The table below lists the net spin moment per atom, mean nearest-neighbour distance and density of 8 crystals of space group C2/m, as calculated with PBE in the unnamed plane-wave code. Mean atomic masses are fixed by the chemical formula and therefore require no calculation.

| crystal | net moment per atom (μB) | mean atomic mass (u) | mean nearest-neighbour distance (Å) | density (g/cm³) |
|---|---|---|---|---|
| Fe2CoNi3Pt2 | 1.3 | 92.1 | 2.585 | 12.178 |
| Ni12Pd2Pt | 0.6 | 74.1 | 2.493 | 10.239 |
| FeNi2Mo2 | 0.4 | 73.0 | 2.484 | 9.459 |
| Nb3Co8 | 0.5 | 68.2 | 2.536 | 9.089 |
| Nb3V2N5 | 0.2 | 45.1 | 2.107 | 7.428 |
| MnCr2AuO4 | 1.3 | 52.5 | 1.993 | 7.331 |
| NaCrO2 | 0.0 | 26.7 | 2.110 | 4.274 |
| NaFeO2 | 0.0 | 27.7 | 2.128 | 4.236 |

A larger mean nearest-neighbour distance is usually accompanied by a higher density in this table. Not every crystal fits. NaFeO2 has a larger mean nearest-neighbour distance than Nb3V2N5 (2.128 Å against 2.107 Å), but a lower density (4.236 g/cm³ against 7.428 g/cm³). The mean nearest-neighbour distance is largest for Fe2CoNi3Pt2, with 2.585 Å, and smallest for MnCr2AuO4, with 1.993 Å.